# Calculated degree of spin polarisation near the Fermi level and mean nearest-neighbour distance for a set of crystals of three elements

For 10 crystals of three elements, the degree of spin polarisation near the Fermi level and mean nearest-neighbour distance listed in the table are results of calculations carried out with VASP at the PBEsol level.

```json
[
  {"crystal": "CoPtW6 (Pm-3)", "degree of spin polarisation (%)": 13.85, "mean nearest-neighbour distance (Å)": 2.516},
  {"crystal": "Zr2FeNi3 (R-3m)", "degree of spin polarisation (%)": 30.40, "mean nearest-neighbour distance (Å)": 2.558},
  {"crystal": "Fe2Co3Pt (P-3m1)", "degree of spin polarisation (%)": 51.41, "mean nearest-neighbour distance (Å)": 2.406},
  {"crystal": "Fe2NiAg (P3m1)", "degree of spin polarisation (%)": 61.21, "mean nearest-neighbour distance (Å)": 2.515},
  {"crystal": "NdZn2Si2 (I4/mmm)", "degree of spin polarisation (%)": 70.19, "mean nearest-neighbour distance (Å)": 2.557},
  {"crystal": "FeCo3Pt4 (P-4m2)", "degree of spin polarisation (%)": 47.91, "mean nearest-neighbour distance (Å)": 2.574},
  {"crystal": "Fe2NiIr (P2/m)", "degree of spin polarisation (%)": 0.14, "mean nearest-neighbour distance (Å)": 2.538},
  {"crystal": "AlCoAg2 (P3m1)", "degree of spin polarisation (%)": 38.39, "mean nearest-neighbour distance (Å)": 2.564},
  {"crystal": "ErTiC4 (Pmmm)", "degree of spin polarisation (%)": 69.83, "mean nearest-neighbour distance (Å)": 1.838},
  {"crystal": "CeCdPd (P-62m)", "degree of spin polarisation (%)": 56.82, "mean nearest-neighbour distance (Å)": 2.869}
]
```

The mean nearest-neighbour distances do not follow the degrees of spin polarisation near the Fermi level in any recognisable way across these crystals.